For 16 crystals of space group Imm2 that contain carbon, the bulk modulus and shear modulus listed here were calculated with PET-OMAD-S, using UPET 0.3.1.

| crystal | bulk modulus (GPa) | shear modulus (GPa) |
|---|---|---|
| Ta4NbWC2N4 | 302 | 172.95 |
| Ti5Mo2C3N4 | 278 | 155.63 |
| Ti2Ta2NbC5 | 269 | 159.39 |
| TaNbC2 | 264 | 118.32 |
| Hf4NbC3N2 | 249 | 168.16 |
| Hf2TiCN2 | 239 | 167.14 |
| TiMo3CN | 238 | 113.93 |
| TaNbCS | 236 | 141.79 |
| TiRuMo2CN | 232 | 112.53 |
| Ti2W2CN | 220 | 94.56 |
| Ti2WMoCN | 209 | 91.43 |
| Ti2SiC | 187 | 121.21 |
| Si3GeC2 | 152 | 106.70 |
| Si7C3 | 138 | 85.28 |
| Si4Ge4SnC | 85 | 45.33 |
| Ge4Sn2Pb3C | 50 | 21.32 |

Of the crystals listed, Ta4NbWC2N4 has the highest bulk modulus, 302 GPa, and Ge4Sn2Pb3C the lowest, 50 GPa. Broadly, the shear modulus and the bulk modulus move in the same direction: the higher the one, the higher the other, with some exceptions. For Hf4NbC3N2, the shear modulus of 168.16 GPa exceeds the 155.63 GPa of Ti5Mo2C3N4, yet its bulk modulus is lower, 249 GPa against 278 GPa, contrary to the trend.